# Films with (100) faces: calculated electron affinity, minimum direct gap and ionisation energy

Listed below are 10 films with (100) faces together with their electron affinity, minimum direct gap and ionisation energy. These quantities were computed at the PBE+D3(BJ) level, and SIESTA was used for all calculations. Prior to these calculations, all structures were relaxed at the PBE level.

```
crystal         crystal structure    film  electron affinity (eV)  minimum direct gap (eV)  ionisation energy (eV)
GeO2(100)                  rutile   6.7 Å                   6.173                      2.0                     8.2
Al3Ga2As5(100)              I-4m2   6.1 Å                   4.801                      0.7                     5.2
B2Te5(100)                   I4/m  12.0 Å                   4.422                      0.7                     5.0
SiGeO4(100)                  P2_1   8.8 Å                   4.188                      4.2                     8.3
InAlN2(100)                Pna2_1   5.8 Å                   3.950                      1.5                     5.3
ZnCd2Te3(100)               I-4m2   9.1 Å                   3.629                      1.6                     5.3
ZnCd2Se3(100)               I-4m2   4.3 Å                   3.562                      2.2                     5.8
ZnSiN2(100)                Pna2_1  10.6 Å                   3.266                      2.1                     5.3
Rb2S3(100)                 Cmc2_1  15.1 Å                   2.659                      1.4                     4.0
K4I2O(100)                 I4/mmm  13.4 Å                   1.303                      1.2                     2.5
```

On the whole, crystals with a larger minimum direct gap are found to have a higher ionisation energy. A deviation is observed for Rb2S3(100) compared with Al3Ga2As5(100). Its minimum direct gap is larger (1.4 eV against 0.7 eV), but its ionisation energy (4.0 eV) is lower than that of Al3Ga2As5(100) (5.2 eV). Of all entries, SiGeO4(100) shows the highest ionisation energy (8.3 eV) and K4I2O(100) the lowest (2.5 eV).